Table of formation energy and longitudinal speed of sound for crystals of four elements

The table below lists the formation energy and longitudinal speed of sound of 13 crystals of four elements. All values were calculated with PET-OMAD-S in UPET 0.3.1.

<table>
<tr><th>crystal</th><th>structure</th><th>formation energy (eV/atom)</th><th>longitudinal speed of sound (km/s)</th></tr>
<tr><td>CuAgPdBi</td><td>P3m1</td><td>0.2140</td><td>3.20</td></tr>
<tr><td>AlIn6As2P5</td><td>I4mm</td><td>-0.0558</td><td>4.21</td></tr>
<tr><td>Ga4SbPN2</td><td>I-42m</td><td>-0.0728</td><td>5.42</td></tr>
<tr><td>AlGaSbP</td><td>Cm</td><td>-0.2475</td><td>4.99</td></tr>
<tr><td>Mg2VGaP4</td><td>I-4</td><td>-0.2796</td><td>5.70</td></tr>
<tr><td>Cd4P6ICl</td><td>C2</td><td>-0.3164</td><td>3.99</td></tr>
<tr><td>Ta2W2Si5Ge3</td><td>Pm</td><td>-0.3202</td><td>5.91</td></tr>
<tr><td>TiAl7Rh3W</td><td>P312</td><td>-0.4273</td><td>5.70</td></tr>
<tr><td>Zn2Hg2SeS3</td><td>P3m1</td><td>-0.4454</td><td>3.73</td></tr>
<tr><td>TiMoSi2Ge2</td><td>C2</td><td>-0.4686</td><td>6.62</td></tr>
<tr><td>YMg2AsC</td><td>P4mm</td><td>-0.4848</td><td>5.94</td></tr>
<tr><td>ZrTi2VSi4</td><td>Pmmm</td><td>-0.5228</td><td>6.38</td></tr>
<tr><td>ZrSi4GeN8</td><td>F-43m</td><td>-0.9596</td><td>9.27</td></tr>
</table>

The longitudinal speed of sound ranged from 3.20 km/s for CuAgPdBi to 9.27 km/s for ZrSi4GeN8. I found that a higher formation energy usually went together with a lower longitudinal speed of sound. An exception to this was Ga4SbPN2: its formation energy (-0.0728 eV/atom) was higher than that of Zn2Hg2SeS3 (-0.4454 eV/atom), but its longitudinal speed of sound (5.42 km/s) was higher than that of Zn2Hg2SeS3 (3.73 km/s). The mean longitudinal speed of sound was 7.27 km/s for the 3 crystals that contain germanium and 4.93 km/s for the remaining ones.